Crystals that contain lithium compared by volume per atom and minimum direct gap

Below are volume per atom and minimum direct gap of 17 crystals that contain lithium, calculated with LDA using GPAW.

| crystal | volume per atom (Å³) | minimum direct gap (eV) |
|---|---|---|
| LiIn2AgTe4 (I-4) | 31.2 | 0.823 |
| BaLiP (P-6m2) | 23.9 | 0.501 |
| LiGaBr4 (Cmmm) | 23.8 | 1.010 |
| LiBiSe2 (R-3m) | 22.7 | 0.799 |
| Li2Bi2Se3S (Imm2) | 22.4 | 0.590 |
| LiIn2AgS4 (I-4) | 22.3 | 1.180 |
| KLiS (P4/nmm) | 19.9 | 3.301 |
| LiCl (wurtzite) | 19.1 | 5.791 |
| Li2Se (antifluorite) | 16.9 | 3.462 |
| LiZnAs (half-Heusler) | 16.3 | 0.759 |
| LiInO2 (P4_12_12) | 13.0 | 1.760 |
| LiC (Immm) | 10.9 | 3.319 |
| LiInO2 (I4_1/amd) | 10.5 | 2.844 |
| LiScO2 (I4_1/amd) | 9.7 | 3.876 |
| Li2MoGeO6 (R-3) | 9.3 | 2.651 |
| LiGaO2 (I4_1/amd) | 8.6 | 3.710 |
| LiAlO2 (I4_1/amd) | 7.7 | 6.519 |

LiAlO2 has the largest minimum direct gap (6.519 eV), BaLiP the smallest (0.501 eV). A larger minimum direct gap usually goes with a smaller volume per atom. An exception: LiCl has a larger minimum direct gap than Li2MoGeO6 (5.791 eV, 2.651 eV), and still its volume per atom is larger (19.1 Å³, 9.3 Å³). Down the group, the minimum direct gap goes down step by step (LiAlO2 6.519 eV, LiGaO2 3.710 eV, LiInO2 (I4_1/amd) 2.844 eV). For the 6 entries that contain oxygen, the minimum direct gap averages 3.560 eV. The remaining ones average 1.958 eV.